For this exercise we take 10 point defects in crystals that contain molybdenum and tabulate their gap between filled and empty levels and maximum shift of a host atom. Every value was calculated with r2SCAN+rVV10, using VASP.

| crystal | crystal structure | defect | gap between filled and empty levels (eV) | max. shift of a host atom (Å) |
|---|---|---|---|---|
| Mo4Te3Se3S2 | P3m1 | S vacancy (site 2 of 2), cell of 35 atoms | 0.00 | 0.19 |
| MoTe2 | P6_3/mmc | Te vacancy, cell of 23 atoms | 0.19 | 0.09 |
| WMo3Se8 | Pmm2 | Mo-on-Se antisite (site 4 of 4), cell of 24 atoms | 0.13 | 0.07 |
| Mo2TeSe3 | P3m1 | Se vacancy (site 1 of 3), cell of 23 atoms | 0.10 | 0.04 |
| MoTeSe | P6_3mc | Te vacancy, cell of 23 atoms | 0.26 | 0.08 |
| WMo3Te6Se2 | Pm | W-on-Mo antisite (site 2 of 3), cell of 24 atoms | 0.87 | 0.01 |
| Mo4TeSe5S2 | P3m1 | S-on-Se antisite (site 2 of 5), cell of 36 atoms | 0.10 | 0.04 |
| W3MoS8 | Pmm2 | S vacancy (site 4 of 4), cell of 23 atoms | 0.29 | 0.04 |
| Mo2TeSe2S | P3m1 | S vacancy, cell of 23 atoms | 0.03 | 0.08 |
| Mo4Te5Se3 | Pm | Mo vacancy (site 2 of 4), cell of 23 atoms | 0.00 | 0.37 |

As a general tendency, where the maximum shift of a host atom is larger, the gap between filled and empty levels is smaller. This does not hold for every pair. Although the maximum shift of a host atom of the Te vacancy in MoTeSe (0.08 Å) is larger than that of the Se vacancy in Mo2TeSe3 (0.04 Å), the gap between filled and empty levels of the Te vacancy in MoTeSe is larger: 0.26 eV against 0.10 eV. Looking down the maximum shift of a host atom column, the values run from 0.01 Å for the W-on-Mo antisite in WMo3Te6Se2 up to 0.37 Å for the Mo vacancy in Mo4Te5Se3.